## Young's modulus, lattice parameter a, elastic constant C12 and density across a set of crystals with the Heusler structure

Listed below are Young's modulus, lattice parameter a, elastic constant C12 and density of 9 crystals with the Heusler structure. Every value was calculated with PET-OMat-S using UPET 0.3.1.

| crystal | Young's modulus (GPa) | a (Å) | C12 (GPa) | density (g/cm³) |
|---|---|---|---|---|
| TiCo2Sn | 227 | 6.08 | 104 | 8.388 |
| ScInCu2 | 119 | 6.41 | 80 | 7.239 |
| TiZnNi2 | 114 | 5.87 | 150 | 7.588 |
| Mn2CrSn | 99 | 6.07 | 19 | 8.350 |
| MgNi2Sb | 97 | 6.17 | 102 | 7.442 |
| VCo2Pb | 94 | 6.14 | 133 | 10.815 |
| TiV2W | 93 | 6.20 | 143 | 9.317 |
| LiIn2Rh | 83 | 6.53 | 78 | 8.113 |
| LiIn2Pd | 67 | 6.62 | 60 | 7.846 |

Here, knowing the elastic constant C12 of a crystal says little about its density.